**Computed maximum atomic spin moment and maximum gap near the Fermi level of indium-doped crystals**

For 8 indium-doped crystals, the maximum atomic spin moment and maximum gap near the Fermi level given below were computed with VASP at the LAK level. Prior to these calculations, all structures had been relaxed using r2SCAN.

| crystal | crystal structure | defect | max. spin moment of an atom (μB) | max. gap near the Fermi level (eV) |
|---|---|---|---|---|
| Mg2SeS | R3m | In-doped, cell of 28 atoms | 0.3 | 2.122 |
| CdSiSnO5 | C2/c | In-doped, cell of 32 atoms | 0.2 | 2.235 |
| Hf3Si3N8 | C2 | In-doped, cell of 28 atoms | 0.2 | 2.633 |
| Si3Ge3N8 | C2 | In-doped, cell of 28 atoms | 0.5 | 2.777 |
| Ge2SiN4 | I-42d | In-doped, cell of 28 atoms | 0.1 | 2.834 |
| GeS2 | I-42d | In-doped, cell of 48 atoms | 0.1 | 3.136 |
| ZrGeO4 | I4_1/a | In-doped, cell of 24 atoms | 0.1 | 4.604 |
| MgF2 | P4_2/mnm | In-doped, cell of 24 atoms | 0.5 | 4.891 |

Of all entries, In-doped MgF2 shows the largest maximum gap near the Fermi level, 4.891 eV, whereas the maximum gap near the Fermi level of In-doped Mg2SeS, 2.122 eV, is the smallest. For the crystals listed, the maximum atomic spin moment shows no evident dependence on the maximum gap near the Fermi level. For the 4 entries that contain silicon, the mean maximum gap near the Fermi level amounts to 2.620 eV, as against 3.688 eV for the rest.